Below are the volume per atom, density of states near the Fermi level and density of 9 crystals of space group Pm that contain silicon. They were calculated with r2SCAN. The program was VASP. Mean atomic mass comes directly from the formula. The calculations do not produce it.

| crystal | volume per atom (Å³) | DOS within 0.2 eV of the Fermi level (states/eV per atom) | density (g/cm³) | mean atomic mass (u) |
|---|---|---|---|---|
| PdPt3SiGe3 | 16.05 | 0.263 | 12.1 | 117 |
| ZrHfPdSi | 18.27 | 0.681 | 9.2 | 101 |
| Pd3PtSi2Ge2 | 15.57 | 0.232 | 9.5 | 89 |
| Hf2NbNiSi4 | 15.72 | 0.445 | 8.2 | 78 |
| V3WSi2Ge2 | 14.08 | 0.594 | 7.9 | 67 |
| Ni2Pd2Si3Ge | 13.78 | 0.252 | 7.3 | 61 |
| Ti3VSi2Ge2 | 14.93 | 0.490 | 5.5 | 49 |
| Ni3RuSi4 | 12.32 | 0.203 | 6.6 | 49 |
| Ti2V2PdSi3 | 14.57 | 0.688 | 5.5 | 49 |

In most cases, the crystal with the higher mean atomic mass also has the larger volume per atom. V3WSi2Ge2 and Ti3VSi2Ge2 form an exception. V3WSi2Ge2 has the higher mean atomic mass of the two, with 67 u against 49 u. Its volume per atom, however, is smaller, with 14.08 Å³ against 14.93 Å³. The comparison of Ni2Pd2Si3Ge with Ti2V2PdSi3 also runs against the tendency. The mean atomic mass is 61 u for Ni2Pd2Si3Ge and 49 u for Ti2V2PdSi3, so it is higher for Ni2Pd2Si3Ge. The volume per atom is 13.78 Å³ for Ni2Pd2Si3Ge and 14.57 Å³ for Ti2V2PdSi3, so it is smaller for Ni2Pd2Si3Ge. The 3 crystals that contain nickel have a mean volume per atom of 13.94 Å³. The remaining crystals have a mean of 15.58 Å³.